**Table of density, formation energy, effective hole mass and effective electron mass for crystals that contain tin**

This table holds the density, formation energy, effective hole mass and effective electron mass that I calculated for 7 crystals that contain tin. The calculations were done with PBEsol in VASP.

| crystal | structure | density (g/cm³) | formation energy (eV/atom) | hole mass (mₑ) | electron mass (mₑ) |
|---|---|---|---|---|---|
| ZrSn2Pb3O9 | P4/mmm | 8.795 | -1.82 | 1.6 | 0.336 |
| AlInSn2O6 | R3 | 6.402 | -1.82 | 2.2 | 1.301 |
| Sr3Zr2SnO9 | P4/mmm | 5.639 | -3.02 | 1.5 | 0.426 |
| SiSn3O8 | C2 | 5.510 | -1.88 | 2.3 | 0.283 |
| MgSi2SnN4 | Cm | 4.433 | -0.81 | 0.9 | 0.546 |
| Sn2SeS3 | C2 | 4.031 | -0.30 | 0.5 | 0.259 |
| CsSnCl3 | cubic perovskite | 3.549 | -1.49 | 0.1 | 0.134 |

I find the highest density for ZrSn2Pb3O9 (8.795 g/cm³) and the lowest for CsSnCl3 (3.549 g/cm³). On the whole, a larger effective hole mass goes with a higher density in this table. SiSn3O8 and ZrSn2Pb3O9 are an exception. SiSn3O8 has the larger effective hole mass (2.3 mₑ against 1.6 mₑ). Yet its density is lower, at 5.510 g/cm³ against 8.795 g/cm³.